The table lists 8 crystals of space group Amm2. For each, it gives the Poisson's ratio, formation energy, maximum zone-centre phonon frequency without LO shift and transverse speed of sound. The values were calculated with PBEsol in the unnamed plane-wave code.

| crystal | Poisson's ratio | formation energy (eV/atom) | max. phonon at Γ, no LO shift (cm⁻¹) | transverse speed of sound (km/s) |
|---|---|---|---|---|
| Ta2MoCN2 | 0.2599 | -0.87 | 765.93 | 3.9 |
| Ta2WMoC4 | 0.2566 | -0.24 | 706.79 | 3.9 |
| Ti3Mo3Si4 | 0.2514 | -0.67 | 476.95 | 4.3 |
| TiAl4Mo | 0.3085 | -0.30 | 380.10 | 3.6 |
| TiNbAl4 | 0.2195 | -0.40 | 372.72 | 4.5 |
| Al2In2SbAs3 | 0.2852 | -0.23 | 337.96 | 2.4 |
| AlGa2InSb4 | 0.2700 | -0.09 | 309.10 | 2.2 |
| AlIn3BiAs3 | 0.3167 | -0.11 | 292.45 | 1.9 |

A higher formation energy generally went with a lower transverse speed of sound. This was a tendency, not a strict rule. The tendency failed for TiNbAl4 and Ta2MoCN2. TiNbAl4 had a higher formation energy (-0.40 eV/atom against -0.87 eV/atom). But its transverse speed of sound of 4.5 km/s was higher than the 3.9 km/s of Ta2MoCN2.